## Transverse speed of sound, Young's modulus and elastic constant C33 of crystals that contain indium

We consider 9 crystals that contain indium. Their transverse speed of sound, Young's modulus and elastic constant C33 were calculated at the PBEsol level with ABINIT and are listed in the table.

| crystal | structure | transverse speed of sound (km/s) | Young's modulus (GPa) | C33 (GPa) |
|---|---|---|---|---|
| CuInS2 | P-4m2 | 2.338 | 71.09 | 97.33 |
| Ga2InP3 | I-4m2 | 3.143 | 110.30 | 120.43 |
| ScInN2 | P3m1 | 2.797 | 112.57 | 111.94 |
| GaInBP3 | P3m1 | 3.270 | 116.09 | 218.09 |
| ScInN2 | P-4m2 | 2.894 | 119.66 | 165.93 |
| ScGa2InO6 | P-3m1 | 3.719 | 212.16 | 276.85 |
| Ga2InN3 | I-4m2 | 3.567 | 213.07 | 237.98 |
| YScInN3 | P3m1 | 4.070 | 265.36 | 342.81 |
| YScInN3 | I4mm | 4.179 | 273.28 | 270.95 |

Crystals with a higher Young's modulus tend to have a higher transverse speed of sound as well, although the trend is not strict. An example that departs from the trend is ScInN2 (P3m1). Its Young's modulus of 112.57 GPa lies above the 110.30 GPa of Ga2InP3, yet its transverse speed of sound is lower: 2.797 km/s against 3.143 km/s.